# Calculated maximum atomic spin moment, electron affinity and ionisation energy for sheets that contain chlorine

For 7 sheets that contain chlorine we calculated the maximum atomic spin moment, electron affinity and ionisation energy with rVV10, using VASP 6.6.1, and the results are collected in the table below.

| crystal | form | max. spin moment of an atom (μB) | electron affinity (eV) | ionisation energy (eV) |
|---|---|---|---|---|
| MnZnCl4 | 2 layers | 4.436 | 4.748 | 6.42 |
| TiGaCl6 | 2 layers | 0.696 | 5.363 | 5.67 |
| MnNiBr2Cl2 | 2 layers | 4.404 | 5.745 | 5.92 |
| CdNiCl4 | 2 layers | 1.475 | 5.824 | 7.17 |
| CoCl2 | 4 layers | 2.515 | 6.127 | 6.61 |
| MnCl3 | single layer | 3.636 | 6.178 | 6.76 |
| FeCl3 | 3 layers | 3.844 | 6.956 | 7.27 |

Of all the crystals listed, MnZnCl4 has the largest maximum atomic spin moment (4.436 μB) and TiGaCl6 the smallest (0.696 μB). Sorting the crystals by electron affinity gives no clear ordering of the maximum atomic spin moment.